## Maximum atomic spin moment and density of states near the Fermi level of point defects in crystals that contain germanium

This table gives calculated maximum atomic spin moment and density of states near the Fermi level for 7 point defects in crystals that contain germanium. The calculations used PBEsol and were run in VASP. The crystal structures were relaxed beforehand with PBE.

| crystal | crystal structure | defect | max. spin moment of an atom (μB) | DOS within 0.4 eV of the Fermi level (states/eV per atom) |
|---|---|---|---|---|
| Si3Ge4Sn | P3m1 | Mn-doped, cell of 32 atoms | 3.335 | 0.153 |
| FeCu2GeS4 | I-42m | Fe-on-Ge antisite, cell of 32 atoms | 3.108 | 0.529 |
| FeNi4Ir2Ge | Pmmm | 25% Cu, −0.5% biaxial strain in the (100) plane | 2.870 | 0.857 |
| ScFeGe | P-62m | Ge vacancy (next to 3 Fe and 6 Sc), cell of 26 atoms | 2.267 | 0.988 |
| TiFe6Ge6 | P6/mmm | 5.56% Si | 1.610 | 0.967 |
| Na2Al2SiGe | P4mm | Ti-doped, cell of 24 atoms | 1.008 | 0.299 |
| WMoSi2Ge2 | P4mm | Mn-doped, cell of 24 atoms | 0.945 | 0.227 |

Sorting by maximum atomic spin moment leaves the density of states near the Fermi level scattered without a visible pattern. Of all entries, Mn-doped Si3Ge4Sn has the largest maximum atomic spin moment (3.335 μB) and Mn-doped WMoSi2Ge2 the smallest maximum atomic spin moment (0.945 μB).